For 15 crystals that contain iodine, the minimum direct gaps were computed at the LDA level with GPAW. The table gives the results. Before these calculations, all structures were relaxed with a different method, PBEsol. The mean atomic mass is not a result of the calculations. It follows directly from the formula.

| crystal | mean atomic mass (u) | minimum direct gap (eV) |
|---|---|---|
| Na6ICl5 (Cmmm) | 36.84 | 4.2 |
| KIO3 (P2_1/m) | 42.80 | 2.9 |
| Mg2AsI (R3m) | 62.61 | 0.5 |
| Cu2ICl (P3m1) | 72.36 | 0.2 |
| RbLiIBr (R3m) | 74.80 | 3.1 |
| NaI (CsCl type) | 74.95 | 2.8 |
| KI (CsCl type) | 83.00 | 3.4 |
| Na6CdI8 (Fm-3m) | 84.37 | 2.4 |
| KAg2I3 (Cmcm) | 105.92 | 1.9 |
| RbI (CsCl type) | 106.18 | 3.4 |
| InI (Cmcm) | 120.86 | 1.0 |
| CsI (CsCl type) | 129.91 | 3.7 |
| CsNaPb2I6 (P4/mmm) | 133.17 | 1.1 |
| PtI2 (P2_1/c) | 149.63 | 0.9 |
| InTl2I3 (Cmmm) | 150.71 | 1.2 |

In these data, the minimum direct gap does not follow the mean atomic mass in any clear way. Of all entries, Na6ICl5 has the largest minimum direct gap, 4.2 eV, and Cu2ICl the smallest, 0.2 eV.